Shear modulus, Poisson's ratio and mean nearest-neighbour distance across crystals that contain tin

Each row is one of 6 crystals that contain tin, with its shear modulus, Poisson's ratio and mean nearest-neighbour distance as calculated with PBE in SIESTA.

| crystal | shear modulus (GPa) | Poisson's ratio | mean nearest-neighbour distance (Å) |
|---|---|---|---|
| GeSn3O8 (Cmmm) | 73.9 | 0.30 | 2.018 |
| Sn3N4 (I-43d) | 35.5 | 0.28 | 2.112 |
| Na2Sn2O3 (R-3m) | 19.6 | 0.26 | 2.313 |
| Si3Sn (P3m1) | 44.1 | 0.23 | 2.446 |
| Li2MgSn (P4/mmm) | 21.2 | 0.23 | 2.951 |
| Li2LaSn (Heusler) | 31.0 | 0.22 | 3.058 |

Nothing in the table has a mean nearest-neighbour distance above that of Li2LaSn, 3.058 Å, or below that of GeSn3O8, 2.018 Å. There's a trend here: go to a higher Poisson's ratio and the mean nearest-neighbour distance tends to be smaller.